# Table of distance to the site's neighbours and change in volume per atom for point defects in crystals that contain selenium

Table 1 lists the distance to the site's neighbours and change in volume per atom of 7 point defects in crystals that contain selenium. I calculated all values with rev-vdW-DF2 in Quantum ESPRESSO.

| crystal | crystal structure | defect | mean distance to neighbours (Å) | change in volume (%) |
|---|---|---|---|---|
| Sn5Se7S3 | P3m1 | 14.3% P | 2.55 | -2.7 |
| Mo2Te3Se | P2_1/m | 8.33% As | 2.55 | -2.4 |
| W2Mo2Te5Se3 | P3m1 | 16.7% V | 2.53 | -0.6 |
| Ge4TeSe2S | Pm | 25% Sb | 2.79 | 0.5 |
| Mo2TeSe2S | P3m1 | 12.5% Br | 2.67 | 0.7 |
| Bi3TeSe2 | P3m1 | 25% Cl | 2.97 | 1.4 |
| W3MoSe7S | P3m1 | 11.1% Bi | 2.78 | 3.6 |

In this set, the distance to the site's neighbours is largest for Bi3TeSe2 with 25% Cl and smallest for W2Mo2Te5Se3 with 16.7% V, at 2.97 Å and 2.53 Å respectively. The change in volume per atom and the distance to the site's neighbours broadly go together in this table. A larger change in volume per atom usually comes with a larger distance to the site's neighbours. An exception is W2Mo2Te5Se3 with 16.7% V: its change in volume per atom of -0.6 % is larger than that of Sn5Se7S3 with 14.3% P (-2.7 %), but its distance to the site's neighbours is smaller, 2.53 Å compared with 2.55 Å. The mean distance to the site's neighbours is 2.63 Å among the 4 crystals that contain molybdenum and 2.77 Å among those that do not.